## Table of density, maximum zone-centre phonon frequency without LO shift, lattice parameter a and formation energy for crystals of space group P-43n

For 6 crystals of space group P-43n, the density, maximum zone-centre phonon frequency without LO shift, lattice parameter a and formation energy were calculated with MACE-MPA-0 using MACE 0.3.16, and the results are given below.

```
crystal  density (g/cm³)  max. phonon at Γ, no LO shift (cm⁻¹)  a (Å)  formation energy (eV/atom)
Ag3NO4               6.4                                677.19   5.92                     -0.1350
Ag3PO4               6.0                                904.75   6.13                     -1.2058
Ag3AsO4              6.3                                701.28   6.26                     -0.7548
Na3SbO4              3.4                                716.25   6.30                     -1.6886
Au3SbO4             10.1                                538.81   6.35                     -0.2895
K3SbO4               2.9                                705.91   7.03                     -1.7042
```

Of all entries, Ag3NO4 has the highest formation energy (-0.1350 eV/atom) and K3SbO4 the lowest (-1.7042 eV/atom). Where the density is higher, the formation energy is mostly higher too. Au3SbO4 and Ag3NO4 go against this tendency. The density of Au3SbO4 is higher (10.1 g/cm³ against 6.4 g/cm³), yet its formation energy is lower: -0.2895 eV/atom against -0.1350 eV/atom. Replacing one element with the next of its group changes the formation energy without a steady direction: Ag3NO4 -0.1350 eV/atom, Ag3PO4 -1.2058 eV/atom, Ag3AsO4 -0.7548 eV/atom.